Below are the lattice parameter a, minimum direct gap and density for 10 crystals of space group I4/mmm that contain nitrogen, calculated with PBE as implemented in SIESTA 5.4.2. The mean atomic mass column comes straight from the chemical formula rather than from the calculations.

```
crystal   a (Å)  minimum direct gap (eV)  density (g/cm³)  mean atomic mass (u)
Ca2ZnN2    3.59                     0.87             3.53                 34.71
YSc2InN4   4.70                     0.66             5.63                 43.71
Ba2ZnN2    4.18                     0.63             5.33                 73.61
Sc2InN3    3.25                     0.56             5.61                 41.13
Sr2ZnN2    3.87                     0.64             4.60                 53.73
Mg2ZnN2    3.16                     0.52             3.83                 28.40
Sc4InN5    3.22                     0.23             5.09                 36.47
Sc2GaN3    3.16                     0.51             5.02                 33.61
Y2Ga3N5    3.36                     0.54             6.16                 45.70
Lu2InN3    3.38                     0.57            10.32                 84.46
```

Ca2ZnN2 has the largest minimum direct gap in the table at 0.87 eV, while Sc4InN5 has the smallest at 0.23 eV. There is a general tendency for the lattice parameter a to be larger where the minimum direct gap is larger, with some exceptions.

The trend breaks for Ca2ZnN2 relative to Ba2ZnN2, where a larger minimum direct gap (0.87 eV rather than 0.63 eV) comes with a lattice parameter a that is smaller, namely 3.59 Å rather than 4.18 Å. Splitting the table, the 4 crystals that contain zinc come to a mean minimum direct gap of 0.67 eV, and the others to 0.51 eV.